# Films that contain indium: calculated ionisation energy, mean nearest-neighbour distance and band gap

Listed are 7 films that contain indium with their ionisation energy, mean nearest-neighbour distance and band gap, as calculated by PBE in GPAW.

```
crystal,crystal structure,film,ionisation energy (eV),mean nearest-neighbour distance (Å),band gap (eV)
In2TeS(100),Pmn2_1,4.3 Å,5.49,2.59,1.13
In2AsP(100),Pmn2_1,8.6 Å,5.07,2.58,1.00
AlInP2(11-20),R3m,8.1 Å,5.54,2.41,1.51
GaInS3(10-10),R32,3.7 Å,6.29,2.39,1.77
InBP2(11-20),P3m1,3.7 Å,5.26,2.04,0.89
InAlN2(11-20),P3m1,5.0 Å,5.10,1.92,0.66
AlInO3(11-20),R3c,7.8 Å,6.54,1.92,1.71
```

A larger band gap mostly goes with a higher ionisation energy. An exception is seen for In2AsP(100) and InBP2(11-20): In2AsP(100) has the larger band gap of the two (1.00 eV against 0.89 eV), yet its ionisation energy is lower (5.07 eV against 5.26 eV). At the ends of the range of the band gap stand GaInS3(10-10) (1.77 eV) and InAlN2(11-20) (0.66 eV).